**Films with (10-10) faces that contain phosphorus: calculated surface energy and band gap**

For 8 films with (10-10) faces that contain phosphorus, the surface energy and band gap were determined by calculation. The method was PBEsol and the code was the unnamed code.

```
crystal,crystal structure,film,surface energy (J/m²),band gap (eV)
Mo3P2C(10-10),R32,6.2 Å,2.511,0.00
Mn2P(10-10),P-62m,15.6 Å,2.366,0.00
VP(10-10),NiAs type,13.4 Å,1.926,0.00
Ni6Ge2P(10-10),P-62m,10.6 Å,1.873,0.00
Sr3P2(10-10),P-3m1,8.8 Å,1.058,0.00
AlP(10-10),wurtzite,16.7 Å,0.878,1.72
Ga2InP3(10-10),P6_3mc,6.8 Å,0.639,1.12
In6SbAs3P2(10-10),P31m,19.3 Å,0.533,0.54
```

On the whole, the data show an inverse tendency, with a smaller band gap mostly found alongside a higher surface energy. One exception is AlP(10-10) relative to In6SbAs3P2(10-10). The surface energy is 0.878 J/m² for AlP(10-10) and 0.533 J/m² for In6SbAs3P2(10-10), but the band gap of AlP(10-10), 1.72 eV, is larger than the 0.54 eV of In6SbAs3P2(10-10). Mo3P2C(10-10) shows the highest surface energy of the set (2.511 J/m²). At the other end lies In6SbAs3P2(10-10), with 0.533 J/m².